# Band gap and mean nearest-neighbour distance of films with (10-11) faces

Listed are 9 films with (10-11) faces with their band gap and mean nearest-neighbour distance, all computed at the r2SCAN+D3(BJ) level in the unnamed code.

```
crystal         crystal structure    film  band gap (eV)  mean nearest-neighbour distance (Å)
Zr3O2(10-11)                 R-3c  11.5 Å           0.00                                 2.19
Ag(10-11)                P6_3/mmc  11.4 Å           0.00                                 2.84
ThAg2(10-11)               P6/mmm  10.3 Å           0.00                                 2.91
MgZn2N2(10-11)              P-3m1  12.8 Å           0.68                                 2.06
Ca2SF2(10-11)               P-3m1   9.0 Å           1.41                                 2.30
GeO2(10-11)                P3_121   3.4 Å           1.53                                 1.84
GaInO3(10-11)                 R-3   8.6 Å           1.75                                 1.91
ZnGeO3(10-11)                 R-3   8.2 Å           2.42                                 1.81
LiNbO3(10-11)                 R-3  13.0 Å           4.13                                 1.89
```

The mean nearest-neighbour distance ranges from 1.81 Å for ZnGeO3(10-11) to 2.91 Å for ThAg2(10-11). The mean nearest-neighbour distance mostly falls as the band gap rises, being smaller in crystals whose band gap is larger. Ca2SF2(10-11) is an exception: its band gap is larger than that of Zr3O2(10-11) (1.41 eV against 0.00 eV), yet its mean nearest-neighbour distance is larger (2.30 Å against 2.19 Å).